**Table of work function and mean nearest-neighbour distance: single layers**

The table below lists the work function and mean nearest-neighbour distance of 16 single layers, calculated at the PBEsol level with VASP 6.6.1.

```
crystal    work function (eV)  mean nearest-neighbour distance (Å)
Ge2Sb2Te                  4.5                                 2.65
MoGeO3                    4.9                                 1.93
Hf4TiSe10                 5.2                                 2.62
Fe2SeS                    4.6                                 2.18
LaLuTe6                   5.1                                 3.10
Ta2PbS6                   5.9                                 2.51
TlP                       5.3                                 2.71
TiReS4                    5.8                                 2.37
ZrWS4                     5.3                                 2.45
WMo3Te8                   4.5                                 2.72
IrMoO4                    6.5                                 2.02
WSnO3                     3.8                                 2.04
Hf3NbSe8                  5.1                                 2.62
CrFeO4                    7.0                                 1.88
ReW2MoO8                  4.9                                 2.03
TaWSe4                    5.3                                 2.54
```

For this set of crystals, knowing the work function gives little guide to the mean nearest-neighbour distance. Of the crystals listed, CrFeO4 has the largest work function (7.0 eV) and WSnO3 the smallest (3.8 eV).